A table of crystals of space group Cm with their effective electron mass and band gap

Here are 7 crystals of space group Cm. For each one the table gives the effective electron mass and band gap. These are calculated values, from SCAN runs in VASP. The calculations used structures already relaxed with a different method, r2SCAN.

```
crystal        electron mass (mₑ)  band gap (eV)
Mg2SeS                      0.248            3.6
Cd7Te5SeS                   0.078            0.8
Y2Sc3Al3N8                  0.490            1.3
Mg5HgTe6                    0.196            1.9
Al2In4SbAs5                 0.037            0.4
Al3Ga3SbAs3P2               0.197            0.9
Zr2SnPb3O9                  0.371            3.4
```

The largest band gap belongs to Mg2SeS, with 3.6 eV. The smallest band gap belongs to Al2In4SbAs5, with 0.4 eV. Crystals with a larger effective electron mass tend to have a larger band gap as well. The rule is not strict. Y2Sc3Al3N8 and Mg2SeS break the pattern. With 0.490 mₑ against 0.248 mₑ, Y2Sc3Al3N8 has the larger effective electron mass. Its band gap of 1.3 eV is smaller than the 3.6 eV of Mg2SeS.